## Data memo: maximum atomic spin moment and maximum gap near the Fermi level of point defects in crystals that contain hafnium

For each of 9 point defects in crystals that contain hafnium, the maximum atomic spin moment and maximum gap near the Fermi level were calculated with vdW-DF-cx using SIESTA and are given in the table below. Structures: relaxed in advance with PBE, not with the method used for these values.

```
crystal    crystal structure                                      defect  max. spin moment of an atom (μB)  max. gap near the Fermi level (eV)
ZrHfO4                 I-4m2                  Al-doped, cell of 30 atoms                               0.2                                 3.7
HfTiPb2O6               Pmm2                                     8.33% F                               0.4                                 2.6
HfSi3O8                   P2  Si vacancy (site 3 of 3), cell of 23 atoms                               0.5                                 4.3
Hf2VAlO8                 I-4  Hf vacancy (site 1 of 2), cell of 23 atoms                               0.7                                 1.5
Hf2SiGeO8                I-4  Hf vacancy (site 1 of 2), cell of 23 atoms                               0.7                                 3.5
HfTiSi2O8              I-4m2                   N-doped, cell of 36 atoms                               0.8                                 1.3
Cs2HfCl6               Fm-3m                  Te-doped, cell of 36 atoms                               0.8                                 2.3
HfGeO4                  Cmmm                Ge vacancy, cell of 23 atoms                               1.0                                 2.4
Zr3HfO8                 Immm                   V-doped, cell of 24 atoms                               1.0                                 1.2
```

As a rule, the maximum atomic spin moment is smaller for the crystals whose maximum gap near the Fermi level is larger. Compare the Ge vacancy in HfGeO4 and the Hf vacancy in Hf2VAlO8. The maximum gap near the Fermi level is 2.4 eV for the Ge vacancy in HfGeO4 and 1.5 eV for the Hf vacancy in Hf2VAlO8, and the maximum atomic spin moment is 1.0 μB for the Ge vacancy in HfGeO4 and 0.7 μB for the Hf vacancy in Hf2VAlO8. The crystal with the larger maximum gap near the Fermi level thus has the larger maximum atomic spin moment, against the tendency. The Si vacancy in HfSi3O8 has the largest maximum gap near the Fermi level in the table, 4.3 eV, and V-doped Zr3HfO8 the smallest, 1.2 eV.